The density, bulk modulus, shear modulus and maximum zone-centre phonon frequency without LO shift in this table came from SevenNet-0 calculations run in SevenNet 0.13.0, one for each of the 11 crystals of space group C2/m that contain iron.

```
crystal      density (g/cm³)  bulk modulus (GPa)  shear modulus (GPa)  max. phonon at Γ, no LO shift (cm⁻¹)
Cr3Fe4                 7.965                 130                 42.5                                 234.3
Fe4Ni3Pt              10.461                 145                 50.1                                 248.7
FeCo3                  8.728                 187                 53.5                                 251.5
Fe2CoNi3Pd2            9.562                 120                 51.3                                 258.8
Fe3Ni4                 8.661                  79                 39.4                                 267.6
Fe3Ni2                 8.339                 134                 50.0                                 270.9
LaHfFe4Si4             7.354                 162                 57.4                                 429.7
LaTiFe4Si4             6.004                 162                 47.1                                 447.7
Na2VFeO4               4.081                 102                 35.5                                 513.8
FeNi5O6                6.418                 131                 71.9                                 519.1
Fe2Sb2O7               4.834                  61                 22.8                                 814.2
```

For density, the range ran from 4.081 g/cm³ for Na2VFeO4 up to 10.461 g/cm³ for Fe4Ni3Pt. As a tendency rather than a strict rule, the crystals with the higher densities had the lower maximum zone-centre phonon frequencies without LO shift. Take Fe2CoNi3Pd2 and Cr3Fe4. Fe2CoNi3Pd2 had a higher density (9.562 g/cm³ vs. 7.965 g/cm³) but a higher maximum zone-centre phonon frequency without LO shift (258.8 cm⁻¹ vs. 234.3 cm⁻¹), which went against the trend. We grouped together the 3 crystals that contain oxygen. Their density averaged 5.111 g/cm³, while the other crystals averaged 8.384 g/cm³.